I calculated the mean nearest-neighbour distance and formation energy of 15 crystals of space group R-3m with LDA, using SIESTA 5.4.2, and collect the results in the table below.

\begin{tabular}{lrr}
\hline
crystal & mean nearest-neighbour distance (Å) & formation energy (eV/atom) \\
\hline
Sn5Se3S2 & 2.92 & -0.5599 \\
SnPb & 3.39 & 0.0242 \\
Na3LiO2 & 1.94 & -1.3898 \\
Al4NiIrRu2 & 2.50 & -0.8116 \\
SrPbSe2 & 3.06 & -1.4074 \\
AlAuBr4 & 2.69 & -0.7186 \\
GaPbTe & 2.70 & 0.0088 \\
Sb8Te9 & 3.02 & -0.1147 \\
GaAgO2 & 2.00 & -1.5433 \\
Ca3P2O8 & 1.71 & -3.3024 \\
Ge2SeS & 2.71 & -0.3484 \\
Bi8Te9 & 3.09 & -0.2007 \\
As8Te9 & 2.84 & -0.0055 \\
Li4Fe3NiO8 & 1.94 & -1.8760 \\
ScGaN2 & 2.15 & -1.5465 \\
\hline
\end{tabular}

As a rule, though not without exception, a crystal with a higher formation energy also has a larger mean nearest-neighbour distance here. I find a departure from this tendency in GaPbTe and SrPbSe2. The formation energy is 0.0088 eV/atom for GaPbTe and -1.4074 eV/atom for SrPbSe2, so it is higher for GaPbTe, yet the mean nearest-neighbour distance of GaPbTe, 2.70 Å, is smaller than the 3.06 Å of SrPbSe2.

The crystals Na3LiO2 and SrPbSe2 have nearly the same formation energy, -1.3898 eV/atom and -1.4074 eV/atom, yet their mean nearest-neighbour distances differ clearly, 1.94 Å against 3.06 Å. The series As8Te9 2.84 Å, Sb8Te9 3.02 Å, Bi8Te9 3.09 Å differs only in one element, taken down a group, and the mean nearest-neighbour distance rises monotonically along it. I find the largest mean nearest-neighbour distance for SnPb (3.39 Å) and the smallest mean nearest-neighbour distance for Ca3P2O8 (1.71 Å).